I ran SevenNet-0 calculations in SevenNet for 8 point defects in crystals that contain tungsten. The table gives their substitution energy and distance to the site's neighbours.

| crystal | crystal structure | defect | substitution energy (eV) | mean distance to neighbours (Å) |
|---|---|---|---|---|
| WSiC2 | P6_3mc | Nb-doped, cell of 32 atoms | -1.154 | 2.1356 |
| NbWC | P3m1 | Ta-doped, cell of 27 atoms | -0.793 | 2.1609 |
| WN | WC type | Al-doped, cell of 36 atoms | -0.822 | 2.2053 |
| WP | I4_1md | S-doped, cell of 36 atoms | 0.278 | 2.5384 |
| WMoSi2Ge2 | Cmmm | Al-doped, cell of 36 atoms | -0.602 | 2.6839 |
| WSiGe | I4mm | Ga-doped, cell of 27 atoms | -0.135 | 2.6974 |
| Al10WMo | P312 | Si-doped, cell of 48 atoms | 0.018 | 2.7667 |
| Ta2NbAl12W | Pmmm | Ge-doped, cell of 32 atoms | 0.367 | 2.8043 |

Crystals with a higher substitution energy mostly have a larger distance to the site's neighbours as well. It is a tendency, not a strict rule. Against this, S-doped WP has a higher substitution energy than Ga-doped WSiGe (0.278 eV against -0.135 eV). Its distance to the site's neighbours, 2.5384 Å, is smaller than that of Ga-doped WSiGe, 2.6974 Å. The distance to the site's neighbours ranges from 2.1356 Å for Nb-doped WSiC2 to 2.8043 Å for Ge-doped Ta2NbAl12W. All defects here are neutral, and the energies assume atoms are exchanged with the pure elements.